# Results for crystals of space group P6/mmm (volume per atom and density)

I calculated the volume per atom and density of 19 crystals of space group P6/mmm with PET-MAD-S 1.6, using UPET, and the values are collected in the table below.

| crystal | volume per atom (Å³) | density (g/cm³) |
|---|---|---|
| ThIr3B2 | 13.9 | 16.483 |
| LuOs3B2 | 13.1 | 16.243 |
| BaPt5 | 19.3 | 15.951 |
| ThRu3Si2 | 16.3 | 10.070 |
| CaHg2 | 25.4 | 9.635 |
| BaPd5 | 19.3 | 9.616 |
| HfBe2 | 13.1 | 8.289 |
| YRu3Si2 | 15.9 | 7.824 |
| Sn | 27.4 | 7.183 |
| ScCo3B2 | 10.0 | 6.734 |
| ZnSb | 23.5 | 6.624 |
| SrZn5 | 18.2 | 6.290 |
| HfBe5 | 10.1 | 6.119 |
| YGe2 | 21.4 | 6.060 |
| YC2 | 10.7 | 5.833 |
| NaZn3Al | 17.3 | 4.736 |
| YSi2 | 19.2 | 4.186 |
| ScP2 | 16.3 | 3.621 |
| ScBe5 | 10.4 | 2.397 |

Of all the crystals here, Sn has the largest volume per atom, 27.4 Å³, and ScCo3B2 the smallest volume per atom, 10.0 Å³. There is no pattern I can make out linking volume per atom to density for these crystals.

If you take the mean atomic mass in u and divide by the volume per atom in Å³, then multiply by 1.6605, you get the density in g/cm³. I find almost equal volumes per atom for BaPt5 and YSi2, 19.3 Å³ and 19.2 Å³, yet the density is 15.951 g/cm³ for one and 4.186 g/cm³ for the other. The 3 crystals that contain beryllium have a mean volume per atom of 11.2 Å³. For the others it is 17.9 Å³.